Calculated maximum zone-centre phonon frequency without LO shift, minimum direct gap and volume per atom of crystals that contain cadmium

Listed below are 16 crystals that contain cadmium with their maximum zone-centre phonon frequency without LO shift, minimum direct gap and volume per atom, as obtained from PBE calculations in VASP.

```
crystal             max. phonon at Γ, no LO shift (cm⁻¹)  minimum direct gap (eV)  volume per atom (Å³)
SrCdF4 (R-3m)                                        317                     4.42                 15.27
Zn6BeCdS8 (P-42m)                                    498                     2.08                 20.02
Cd3Br4F2 (I4/mmm)                                    449                     1.69                 31.57
Zn3CdS4 (P3m1)                                       327                     1.50                 21.58
MgCd3S4 (Amm2)                                       314                     1.46                 25.30
MgCdSe2 (P3m1)                                       262                     1.30                 28.35
CdPbSeS (P6_3mc)                                     209                     1.23                 29.68
Mg3Zn2CdSe6 (P3m1)                                   314                     1.22                 26.26
Li2ZnCdP2 (P-4m2)                                    364                     0.95                 17.49
Mg2CdN2 (P-3m1)                                      484                     0.69                 13.05
ZnCdSe2 (P-4m2)                                      185                     0.69                 26.56
ZnCd2Te3 (Cm)                                        163                     0.60                 33.93
ZnCd2TeSe2 (P3m1)                                    205                     0.48                 29.70
ZnCdTeSe (Pmm2)                                      173                     0.47                 29.59
BeCd2HgSe4 (Pm)                                      461                     0.46                 26.44
MgZnCd2O4 (P3m1)                                     576                     0.39                 14.59
```

Among the listed crystals, the maximum zone-centre phonon frequency without LO shift of MgZnCd2O4 is highest and that of ZnCd2Te3 is lowest, with 576 cm⁻¹ and 163 cm⁻¹ respectively. In general, a higher maximum zone-centre phonon frequency without LO shift goes with a smaller volume per atom in this table, although the relation does not hold for every pair.

An exception to this tendency is Cd3Br4F2: its maximum zone-centre phonon frequency without LO shift is higher than that of ZnCdSe2 (449 cm⁻¹ against 185 cm⁻¹), yet its volume per atom is larger (31.57 Å³ against 26.56 Å³). Averaged over the 3 crystals that contain tellurium, the maximum zone-centre phonon frequency without LO shift is 180 cm⁻¹. For the other crystals the average is 366 cm⁻¹. A similar maximum zone-centre phonon frequency without LO shift does not imply a similar volume per atom, as seen for SrCdF4 (317 cm⁻¹, 15.27 Å³) and Mg3Zn2CdSe6 (314 cm⁻¹, 26.26 Å³).